## The density and lattice parameter a of crystals of space group C222_1

The calculations cover 8 crystals of space group C222_1. They were run with GFN1-xTB in tblite. The table collects the resulting density and lattice parameter a. Unlike the other columns, the mean atomic mass is not computed. It is taken from the formula.

| crystal | density (g/cm³) | mean atomic mass (u) | a (Å) |
|---|---|---|---|
| Ga3AsP2 | 4.177 | 58 | 5.68 |
| Si3GeSnC5 | 4.704 | 34 | 4.54 |
| AlGaInP3 | 3.641 | 51 | 5.70 |
| Al3AsP2 | 2.813 | 36 | 5.55 |
| Ga2InAs3 | 5.481 | 80 | 5.80 |
| Si4GeSn | 3.543 | 51 | 5.73 |
| Si2Ge3Sn | 4.453 | 65 | 5.79 |
| In3AsP2 | 4.929 | 80 | 6.00 |

The lattice parameter a is largest for In3AsP2 (6.00 Å). It is smallest for Si3GeSnC5 (4.54 Å). A higher mean atomic mass usually means a larger lattice parameter a in this table. The link is a tendency, not an exact one.

An exception appears with Ga3AsP2 and Si4GeSn. Of the two, Ga3AsP2 has the higher mean atomic mass: 58 u versus 51 u. Its lattice parameter a, however, is smaller: 5.68 Å versus 5.73 Å. Among the crystals that contain germanium, 3 in all, the mean lattice parameter a is 5.35 Å. Among the remaining ones it is 5.75 Å.